## Nitrogen vacancies, with calculated maximum shift of a host atom and outward shift of the neighbours

This table gives the maximum shift of a host atom and outward shift of the neighbours of 8 nitrogen vacancies. The values come from PBE calculations run in the unnamed plane-wave code.

| crystal | crystal structure | defect | max. shift of a host atom (Å) | mean outward shift of neighbours (Å) |
|---|---|---|---|---|
| ScN | rock salt | N vacancy, cell of 31 atoms | 0.08 | 0.08 |
| Al2PN | P3m1 | N vacancy, cell of 35 atoms | 0.46 | 0.07 |
| Si3Ge3N8 | Imm2 | N vacancy (site 4 of 4), cell of 27 atoms | 0.13 | 0.03 |
| GaAlN2 | R-3m | N vacancy, cell of 51 atoms | 0.11 | 0.03 |
| HfTi2N3 | P2/m | N vacancy (site 2 of 4), cell of 23 atoms | 0.06 | 0.02 |
| NbN | WC type | N vacancy, cell of 53 atoms | 0.02 | 0.02 |
| Al3Ga2InN6 | P1 | N vacancy (site 4 of 6), cell of 35 atoms | 0.22 | -0.06 |
| Ge3N4 | P6_3/m | N vacancy (site 1 of 2), cell of 41 atoms | 0.09 | -0.09 |

The N vacancy in ScN has the largest outward shift of the neighbours, with 0.08 Å. The N vacancy in Ge3N4 has the smallest, with -0.09 Å. The outward shift of the neighbours and the maximum shift of a host atom show no clear relation in this table.